Point defects in crystals that contain indium: distance to the site's neighbours and change in volume per atom

The table below gives distance to the site's neighbours and change in volume per atom for 19 point defects in crystals that contain indium, calculated with PBEsol using VASP 6.6.1.

```
crystal      crystal structure                      defect  mean distance to neighbours (Å)  change in volume (%)
ScInCu2O4                 P2/m  Zn-doped, cell of 32 atoms                           1.9297                   0.7
GaIn2N3                     Cm                      25% Pb                           2.2398                   4.5
Y3InN4                    R-3m  Sn-doped, cell of 32 atoms                           2.3317                  -0.9
Ga5InAs3P3                  Cm                     11.1% S                           2.4818                   0.7
Al2InP3                     Cm  Hf-doped, cell of 36 atoms                           2.4987                  -0.1
Ga2In2AsP3                Pmm2                    16.7% Ge                           2.5146                   1.4
InSb               zinc blende  Fe-doped, cell of 32 atoms                           2.5184                  -2.3
AlIn2As3                  Imm2  Hg-doped, cell of 30 atoms                           2.6101                   1.2
GaInAs2                  P-4m2                    12.5% Sn                           2.6349                   1.0
Ga3In4AsP6                  Cm                      25% Pb                           2.7021                   3.1
GaIn2Sb2As                P3m1  Se-doped, cell of 24 atoms                           2.7104                  -0.4
In5BiSb4                  Imm2                      25% Se                           2.7624                  -0.7
Al2GaIn2Sb5                 Cm                      25% Hg                           2.7758                  -0.7
Ga2In3As3P2                R3m                    16.7% Te                           2.8460                   3.4
Al2Ga3InSb6               P3m1  Pb-doped, cell of 36 atoms                           2.9224                   2.0
Al2GaInSb4                  Cm  Pb-doped, cell of 32 atoms                           2.9292                   1.2
GaInTe2                     Pm                    16.7% Cd                           2.9890                  -0.7
SrInAs                    P3m1                    16.7% Na                           3.0407                  -1.7
In                         bcc  Pb-doped, cell of 32 atoms                           3.2928                   0.7
```

Of the crystals listed, GaIn2N3 with 25% Pb has the largest change in volume per atom (4.5 %) and Fe-doped InSb the smallest (-2.3 %). We see no clear connection between the change in volume per atom and the distance to the site's neighbours of these crystals. The 11 crystals that contain gallium have a mean change in volume per atom of 1.4 %. The others have a mean of -0.4 %.